Band gap and mean nearest-neighbour distance of crystals of space group Fm-3m

For 14 crystals of space group Fm-3m, the band gap and mean nearest-neighbour distance were calculated with r2SCAN in GPAW, and the table gathers the results.

| crystal | band gap (eV) | mean nearest-neighbour distance (Å) |
|---|---|---|
| K2AgBiCl6 | 2.1 | 2.8829 |
| Sr2MnWO6 | 0.4 | 2.1204 |
| Mn3Si | 0.0 | 2.4200 |
| Au3Sn | 0.0 | 2.9343 |
| Na3Au | 0.0 | 3.1436 |
| Cs2YAgBr6 | 3.9 | 3.0296 |
| Cs3BiBr6 | 3.8 | 3.2136 |
| Na2InAgF6 | 1.4 | 2.2907 |
| CaPbF6 | 4.6 | 2.0867 |
| K2NaYF6 | 7.3 | 2.3453 |
| Cu3Sb | 0.0 | 2.6759 |
| TaNbCo6 | 0.0 | 2.5511 |
| Sr2NiWO6 | 2.6 | 2.0992 |
| HfTiIr6 | 0.0 | 2.7588 |

In this table, mean nearest-neighbour distance and band gap show no clear relation.

These results say nothing about whether each crystal can be made. Some of them have so far existed only on paper.